**A table of outward shift of the neighbours, gap between filled and empty levels and defect formation energy for point defects in crystals that contain indium**

For 9 point defects in crystals that contain indium, the outward shift of the neighbours, gap between filled and empty levels and defect formation energy given below were calculated with PBE+D3(BJ) in the unnamed plane-wave code.

```
crystal	crystal structure	defect	mean outward shift of neighbours (Å)	gap between filled and empty levels (eV)	defect formation energy (eV)
Ga2In2TeSe3	R3m	Te-on-Se antisite (site 3 of 3), cell of 32 atoms	0.075	0.09	0.38
In2TeSe	Cm	Te vacancy (site 1 of 4), cell of 31 atoms	-0.019	0.62	1.52
Ga2In2Se3S	P3m1	Se vacancy (site 2 of 3), +1% biaxial strain in the (0001) plane, cell of 31 atoms	-0.138	0.15	3.04
GaIn3Se4	P3m1	Ga-on-In antisite (site 3 of 3), cell of 32 atoms	-0.143	0.32	-0.12
GaInSeS	P3m1	Se vacancy (next to 3 Ga), cell of 31 atoms	-0.169	0.25	2.94
In8Se5S3	Pm	S vacancy (site 3 of 3), cell of 31 atoms	-0.221	0.47	2.54
Ga3InTe2Se2	P3m1	Te vacancy (site 1 of 2), cell of 31 atoms	-0.224	0.04	2.49
InSe	P6_3/mmc	Se vacancy, −4.5% biaxial strain in the (0001) plane, cell of 31 atoms	-0.270	0.61	0.96
In2SeS	Cm	Se vacancy (site 2 of 4), cell of 31 atoms	-0.303	0.51	2.15
```

No crystal in the table exceeds the Se vacancy in Ga2In2Se3S in defect formation energy, at 3.04 eV, and none falls below the Ga-on-In antisite in GaIn3Se4, at −0.12 eV. No consistent trend links the defect formation energy to the gap between filled and empty levels here. Of the crystals listed, 4 contain sulfur. Their defect formation energy averages 2.67 eV, that of the others 1.05 eV. Energies are for neutral defects, with the pure elements as the source and sink of exchanged atoms.